**Computed values for crystals that contain gallium: densities of states near the Fermi level**

Using ABINIT with PBEsol, the densities of states near the Fermi level were calculated for 6 crystals that contain gallium, and the results are gathered in the table. The structures used here come from a prior relaxation with PBE. The mean atomic mass in the table requires no calculation, since it follows from the formula.

```
crystal,structure,DOS within 0.2 eV of the Fermi level (states/eV per atom),mean atomic mass (u)
GaBSbAs,P3m1,0.40,69.30
Zr4AlGaC2,P-6m2,0.34,60.70
GaInBiP,Pmm2,0.16,106.12
GaInSbP,R3m,0.15,84.32
GaBSb2,P3m1,0.10,81.01
Ga2PN,R3m,0.08,46.11
```

The density of states near the Fermi level spans from 0.08 states/eV per atom for Ga2PN up to 0.40 states/eV per atom for GaBSbAs. Within this table, the mean atomic mass and the density of states near the Fermi level show no clear relation to each other. Splitting the table helps here: the 3 crystals that contain phosphorus average 0.13 states/eV per atom in density of states near the Fermi level, the remaining ones 0.28 states/eV per atom.